### Minimum optical phonon frequency, density of states near the Fermi level, Fermi velocity and band gap of crystals that contain silicon

Here are 10 crystals that contain silicon, each with its minimum optical phonon frequency, density of states near the Fermi level, Fermi velocity and band gap. The numbers come from calculations with PBE, run in Quantum ESPRESSO.

```
crystal     structure  min. optical phonon at Γ (cm⁻¹)  DOS within 0.2 eV of the Fermi level (states/eV per atom)  mean Fermi velocity (×10⁵ m/s)  band gap (eV)
PtMoSi   half-Heusler                           209.71                                                      1.322                             2.4          0.000
Pd2Si    antifluorite                           154.23                                                      0.414                             7.2          0.000
WSiGe            I4mm                           177.47                                                      0.177                             4.8          0.000
CaAlSi          P-6m2                           100.90                                                      0.351                             6.5          0.000
SiTeH2         P4/mmm                            43.89                                                      0.335                             9.0          0.000
CrSi2        fluorite                           261.03                                                      0.625                             5.1          0.000
FeNi2Si       Heusler                           150.63                                                      0.730                             3.7          0.000
CoRuSi2        P4/mmm                           122.72                                                      0.483                             3.8          0.000
PdPtSi   half-Heusler                           171.88                                                      0.479                             6.2          0.000
CoSi2        fluorite                           325.06                                                      0.350                             7.4          0.000
```

The minimum optical phonon frequency spans a range from 43.89 cm⁻¹ for SiTeH2 to 325.06 cm⁻¹ for CoSi2. For this set of crystals, the Fermi velocity does not track the minimum optical phonon frequency. Measured band gaps are usually larger than those that PBE predicts.